### Calculated formation energy, density and volume per atom of crystals that contain aluminium

VASP calculations at the PBEsol level gave the formation energy, density and volume per atom of 9 crystals that contain aluminium shown in the table. Values of the mean atomic mass follow from the composition and were not obtained from the calculations.

```
crystal      structure  mean atomic mass (u)  formation energy (eV/atom)  density (g/cm³)  volume per atom (Å³)
YAl2Ga5O12          R3                    34                     −2.4193             5.70                  9.96
AlInSe3       P6_3/mmc                    76                     −0.5511             5.23                 24.07
Al2Fe           I4/mmm                    37                     −0.3879             4.87                 12.47
SrZrAl2O6       P4/mmm                    33                     −3.0703             5.47                  9.99
AlGa4In2Sb7       Imm2                    99                     −0.0861             5.42                 30.39
AlCd             Fd-3m                    70                      0.2045             5.86                 19.77
AlGa3As2P2         R3m                    56                     −0.3770             4.34                 21.42
Al2GaInP4           Cm                    45                     −0.4259             3.50                 21.50
Li4AlAgPd2        R-3m                    47                     −0.3269             5.77                 13.51
```

- The largest volume per atom in the table is that of AlGa4In2Sb7, 30.39 Å³, and the smallest is that of YAl2Ga5O12, 9.96 Å³.
- The volume per atom and the mean atomic mass tend to increase together: crystals with a larger volume per atom mostly have a higher mean atomic mass.
- The trend is broken by Al2GaInP4 and AlCd. With 21.50 Å³, Al2GaInP4 has a larger volume per atom than AlCd with 19.77 Å³, but the mean atomic mass of Al2GaInP4 (45 u) is lower than that of AlCd (70 u).
- For the 3 crystals that contain indium, the mean volume per atom is 25.32 Å³. The rest have a mean of 14.52 Å³.

It should be kept in mind that these calculations do not establish whether each crystal can be made, and some are known only on paper.